# On the band gap, density and volume per atom of crystals that contain barium

For 6 crystals that contain barium we list here the band gap, density and volume per atom, which were obtained from calculations with LC-ωPBE, carried out in the unnamed plane-wave code.

| crystal | structure | band gap (eV) | density (g/cm³) | volume per atom (Å³) |
|---|---|---|---|---|
| BaSrLi2Bi2 | P-3m1 | 4.9 | 5.956 | 30.52 |
| BaCaLi2Bi2 | P-3m1 | 4.5 | 5.894 | 28.61 |
| BaSrZrPdO6 | F-43m | 8.6 | 6.590 | 13.07 |
| Ba2LaNbO6 | C2/m | 10.1 | 6.261 | 15.98 |
| Ba2ZrPdO6 | Fm-3m | 8.4 | 7.051 | 13.38 |
| Ba2SrCaLi4Bi4 | C2/m | 4.7 | 5.932 | 29.53 |

A tendency can be seen between the two properties, in that a larger volume per atom usually comes with a lower density. Compare BaSrLi2Bi2 and BaCaLi2Bi2. Although the volume per atom of BaSrLi2Bi2 is larger (30.52 Å³ against 28.61 Å³), its density (5.956 g/cm³) is higher than the 5.894 g/cm³ of BaCaLi2Bi2. Averaged over the 3 crystals that contain oxygen, the volume per atom comes to 14.14 Å³, compared with 29.55 Å³ for the remainder.

These results do not establish that each crystal can be made, since calculations of this kind cannot show that. Some of the crystals exist only on paper.